**The maximum shift of a host atom and outward shift of the neighbours of point defects in crystals that contain carbon**

For 9 point defects in crystals that contain carbon, the maximum shift of a host atom and outward shift of the neighbours were calculated with MEAM, using LAMMPS 22 Jul 2025. The results are collected in the table that follows.

| crystal | crystal structure | defect | max. shift of a host atom (Å) | mean outward shift of neighbours (Å) |
|---|---|---|---|---|
| Si7C | P-4m2 | Si-on-C antisite, cell of 32 atoms | 0.22 | 0.212 |
| Si3C | P-4m2 | Si vacancy (next to 2 C), cell of 31 atoms | 0.42 | 0.125 |
| Si5C3 | P-43m | C vacancy, cell of 31 atoms | 0.49 | 0.012 |
| SiC | P3m1 | Si vacancy (site 5 of 5), cell of 39 atoms | 0.02 | 0.000 |
| NbC | I4/mmm | C vacancy, +1.6% biaxial strain in the (001) plane, cell of 31 atoms | 0.02 | −0.022 |
| Nb4C3 | R-3m | Nb vacancy (3-fold site), cell of 27 atoms | 0.08 | −0.039 |
| Si2C3 | I-4m2 | C vacancy (site 4 of 4), cell of 49 atoms | 0.17 | −0.168 |
| Si4C | R3m | Si vacancy (site 1 of 8), cell of 29 atoms | 0.77 | −0.281 |
| Si5C | Imm2 | C-on-Si antisite (next to 2 C), cell of 30 atoms | 0.44 | −0.420 |

Among these crystals, the Si-on-C antisite in Si7C has the largest outward shift of the neighbours, at 0.212 Å, and the C-on-Si antisite in Si5C the smallest, at −0.420 Å. The outward shift of the neighbours does not appear to follow the maximum shift of a host atom in any recognisable way here.